## Films that contain sulfur compared by minimum direct gap and surface energy

Listed here are 7 films that contain sulfur together with their minimum direct gap and surface energy, each obtained from a PBEsol calculation in GPAW 26.7.0 with local orbitals.

| crystal | crystal structure | film | minimum direct gap (eV) | surface energy (J/m²) |
|---|---|---|---|---|
| Pb3SeS2(010) | Immm | 9.0 Å | 0.80 | 0.354 |
| Zn2Cd3S5(010) | Cm | 4.0 Å | 2.47 | 0.467 |
| CuInS2(110) | I-42d | 7.8 Å | 0.74 | 0.601 |
| ZnS(11-20) | wurtzite | 3.8 Å | 3.37 | 0.512 |
| MgCdS2(11-20) | P3m1 | 4.1 Å | 3.03 | 0.523 |
| Cu2GeS3(010) | Cc | 11.1 Å | 0.42 | 0.601 |
| GeS(11-20) | R3m | 5.6 Å | 0.77 | 0.579 |

No crystal here exceeds ZnS(11-20) in minimum direct gap, and none falls below Cu2GeS3(010), whose value of 0.42 eV compares with 3.37 eV for ZnS(11-20). On the whole, the minimum direct gap runs against the surface energy. Where the surface energy is higher, the minimum direct gap is usually smaller. Among the crystals that break the pattern are ZnS(11-20) and Pb3SeS2(010), where a higher surface energy for ZnS(11-20) (0.512 J/m² against 0.354 J/m²) goes with a larger minimum direct gap (3.37 eV against 0.80 eV).